For 9 point defects in crystals that contain oxygen I ran PBEsol calculations in Quantum ESPRESSO to get the density of states near the Fermi level and maximum shift of a host atom. The values are in the table.

```
crystal,crystal structure,defect,DOS within 0.4 eV of the Fermi level (states/eV per atom),max. shift of a host atom (Å)
Zr6P2O,C2/m,"P vacancy, cell of 26 atoms",0.74,0.152
SrCaRu2O6,Amm2,"O vacancy (site 4 of 4), cell of 29 atoms",0.65,0.149
HfTi2NbO8,Pmmm,"O vacancy (next to 2 Nb and 1 Ti), cell of 35 atoms",0.33,0.189
PtRhO4,Cmmm,"Rh-on-Pt antisite, cell of 24 atoms",0.57,0.018
Ba2LiOsO6,Fm-3m,"Li-on-Os antisite, cell of 40 atoms",0.45,0.215
IrRu3O8,C2/m,"O vacancy (site 3 of 3), cell of 23 atoms",0.60,0.157
BaNb3O6,R3m,"O vacancy, cell of 29 atoms",0.45,0.157
TiIrO4,Cmmm,"Ti-on-Ir antisite, cell of 24 atoms",0.33,0.055
BaTi2As2O,P4/mmm,"Ti interstitial, cell of 25 atoms",0.69,0.618
```

I checked whether the density of states near the Fermi level tracks the maximum shift of a host atom, and in this set it does not in any clear way.